## Calculated minimum direct gap, electron affinity and ionisation energy of films with (11-20) faces that contain nitrogen

For 16 films with (11-20) faces that contain nitrogen, the minimum direct gap, electron affinity and ionisation energy given below were obtained from PBE calculations carried out in Quantum ESPRESSO.

| crystal | crystal structure | film | minimum direct gap (eV) | electron affinity (eV) | ionisation energy (eV) |
|---|---|---|---|---|---|
| Li4IN(11-20) | R-3m | 5.8 Å | 1.742 | 1.95 | 3.7 |
| Y2ScAlN4(11-20) | R-3m | 6.6 Å | 1.299 | 1.99 | 3.3 |
| BN(11-20) | wurtzite | 5.1 Å | 3.941 | 2.62 | 6.6 |
| CaZrPN(11-20) | R3m | 5.3 Å | 1.196 | 2.89 | 4.1 |
| Sc2AlInN4(11-20) | P3m1 | 6.9 Å | 1.537 | 2.92 | 4.5 |
| AlN(11-20) | – | 8 Å, Al at the surface | 2.690 | 2.96 | 5.6 |
| MgZrN2(11-20) | R-3m | 8.0 Å | 0.844 | 2.97 | 3.8 |
| GaAl3N4(11-20) | P3m1 | 4.7 Å | 1.754 | 3.64 | 5.4 |
| Al2Ga2PN3(11-20) | P3m1 | 6.6 Å | 1.252 | 3.78 | 5.0 |
| Al2InN3(11-20) | P3m1 | 6.5 Å | 1.223 | 4.11 | 5.3 |
| HgGeAsN(11-20) | P3m1 | 7.7 Å | 1.040 | 4.25 | 5.2 |
| ZnSiN2(11-20) | R3m | 7.6 Å | 1.223 | 4.31 | 5.5 |
| ScAl2InN4(11-20) | R-3m | 6.2 Å | 0.204 | 4.35 | 4.5 |
| Al2PN(11-20) | R3m | 5.2 Å | 0.848 | 4.36 | 5.2 |
| In3AsPN(11-20) | P3m1 | 6.1 Å | 0.627 | 4.51 | 4.9 |
| GaInN2(11-20) | R3m | 10.2 Å | 0.672 | 4.65 | 5.3 |

The largest minimum direct gap in the table belongs to BN(11-20) (3.941 eV), the smallest minimum direct gap to ScAl2InN4(11-20) (0.204 eV). Minimum direct gap and electron affinity are negatively correlated in this set: crystals whose minimum direct gap is larger mostly have a smaller electron affinity. One exception concerns ZnSiN2(11-20) and MgZrN2(11-20). The minimum direct gap is larger for ZnSiN2(11-20) (1.223 eV) than for MgZrN2(11-20) (0.844 eV), whereas the electron affinity is larger for ZnSiN2(11-20) (4.31 eV) than for MgZrN2(11-20) (2.97 eV). A similar minimum direct gap does not imply a similar electron affinity: Li4IN(11-20) and GaAl3N4(11-20) agree closely in minimum direct gap (1.742 eV and 1.754 eV), yet their electron affinities are 1.95 eV and 3.64 eV.